Results for crystals that contain scandium: transverse speed of sound, band gap and Poisson's ratio

For 7 crystals that contain scandium, the transverse speed of sound, band gap and Poisson's ratio were computed with SIESTA using AM05. The values are collected in the table below.

```
crystal     structure  transverse speed of sound (km/s)  band gap (eV)  Poisson's ratio
ScN         rock salt                              6.16            0.0            0.185
ScAg        CsCl type                              2.34            0.0            0.330
ScAlN2           R-3m                              6.26            0.7            0.206
Ba2ScTaO6      P4/mmm                              3.82            1.0            0.231
ScIn2Cu3O6       C2/m                              2.42            1.1            0.380
ScGaN2           R-3m                              4.44            1.4            0.275
Sc2GaInO6         R-3                              3.62            3.2            0.296
```

Where the transverse speed of sound is higher, the Poisson's ratio is usually lower. The tendency is not without exceptions. Thus ScAlN2 has a higher transverse speed of sound than ScN (6.26 km/s against 6.16 km/s), yet its Poisson's ratio is higher: 0.206 compared with 0.185. The highest transverse speed of sound in the table, 6.26 km/s, belongs to ScAlN2, whereas ScAg has the lowest, 2.34 km/s.